### Crystals of three elements: minimum direct gaps

For 8 crystals of three elements, we calculated the minimum direct gaps with RS-DDH, using the unnamed code, and collect the results here. All crystal structures used here come from an earlier relaxation with r2SCAN. Mean atomic masses come from the chemical formulas, not from the calculations.

```
crystal  structure  mean atomic mass (u)  minimum direct gap (eV)
CuBS2        I-42d                 34.62                    2.697
Ag3AsO4        R3c                 57.82                    1.955
ZnGeO3         R-3                 37.20                    5.322
LiBS2        I-42d                 20.47                    3.749
Ag3PO4         R3c                 52.32                    2.827
MgAl2O4     spinel                 20.32                    8.801
BaTiO3        Amm2                 46.64                    4.445
AuBS2        I-42d                 67.97                    2.457
```

As the minimum direct gap rises, the mean atomic mass mostly drops, though not in every case. ZnGeO3 runs against this trend: its minimum direct gap is larger than that of LiBS2 (5.322 eV against 3.749 eV), yet its mean atomic mass, at 37.20 u, is higher than the 20.47 u of LiBS2. In this set, the minimum direct gap is largest for MgAl2O4 (8.801 eV) and smallest for Ag3AsO4 (1.955 eV).